# Crystals of four elements: minimum direct gap, effective hole mass and effective electron mass

The rows hold 11 crystals of four elements. Their minimum direct gap, effective hole mass and effective electron mass are calculated values, obtained with r2SCAN+D3(BJ) in GPAW 26.7.0. All crystal structures had been relaxed with PBE+D3(BJ) before these calculations. The mean atomic mass was not computed. It is read off the chemical formula.

| crystal | structure | minimum direct gap (eV) | hole mass (mₑ) | mean atomic mass (u) | electron mass (mₑ) |
|---|---|---|---|---|---|
| K2CaH2Cl2 | P4/mmm | 4.0 | 1.7 | 27.3 | 0.83 |
| SbAsI3Cl3 | P3 | 2.8 | 1.5 | 85.5 | 1.23 |
| Na2CaH2Cl2 | P4/mmm | 3.2 | 1.2 | 22.7 | 0.63 |
| ZnPbNCl | P3m1 | 2.1 | 1.2 | 80.5 | 0.34 |
| LiSe2ClO2 | Imm2 | 1.1 | 1.1 | 38.7 | 1.60 |
| GaSbI3Cl3 | P3 | 2.1 | 1.1 | 84.8 | 0.76 |
| InPTe2S2 | C2 | 0.6 | 0.6 | 77.5 | 0.40 |
| Ga4In4Se5S3 | P3m1 | 1.0 | 0.3 | 76.8 | 0.16 |
| Si3Ge3As2P4 | Cm | 0.7 | 0.3 | 48.0 | 0.30 |
| GaIn3Se3S | P3m1 | 0.8 | 0.2 | 85.4 | 0.12 |
| AlGa4In3Te8 | P3m1 | 0.8 | 0.2 | 104.4 | 0.31 |

Sort the rows by minimum direct gap, and the effective hole mass mostly rises along with it. One exception is GaIn3Se3S. Its minimum direct gap is larger than that of InPTe2S2, 0.8 eV against 0.6 eV. Yet its effective hole mass is smaller, 0.2 mₑ against 0.6 mₑ.

The 6 crystals that contain chlorine have a mean minimum direct gap of 2.5 eV. The others average 0.8 eV. At the top for minimum direct gap stands K2CaH2Cl2, with 4.0 eV. At the bottom stands InPTe2S2, with 0.6 eV.